**Table of net spin moment per atom, mean nearest-neighbour distance and band gap for crystals that contain selenium**

Here are the net spin moment per atom, mean nearest-neighbour distance and band gap of 8 crystals that contain selenium, as obtained from PBEsol+U calculations with VASP.

| crystal | structure | net moment per atom (μB) | mean nearest-neighbour distance (Å) | band gap (eV) |
|---|---|---|---|---|
| MgCr2Se4 | spinel | 0.857 | 2.553 | 0.563 |
| NaCrSe2 | R-3m | 0.750 | 2.668 | 0.461 |
| MgMnTeSe | Pmm2 | 1.250 | 2.626 | 1.198 |
| CeCu2BiSe2O2 | P4mm | 0.113 | 2.401 | 0.000 |
| Cr2CdSe4 | spinel | 0.857 | 2.563 | 0.287 |
| VAlSe3 | R32 | 0.401 | 2.534 | 0.000 |
| MgCr4CdSe8 | F-43m | 0.857 | 2.559 | 0.375 |
| MnSe | rock salt | 0.000 | 2.715 | 1.480 |

CeCu2BiSe2O2 sits at the low end with a mean nearest-neighbour distance of 2.401 Å, and MnSe at the high end with 2.715 Å. There is a tendency for the band gap to be larger where the mean nearest-neighbour distance is larger. An exception to this is Cr2CdSe4 compared with MgCr2Se4. Its mean nearest-neighbour distance is larger (2.563 Å against 2.553 Å), and still its band gap (0.287 eV) is smaller than that of MgCr2Se4 (0.563 eV).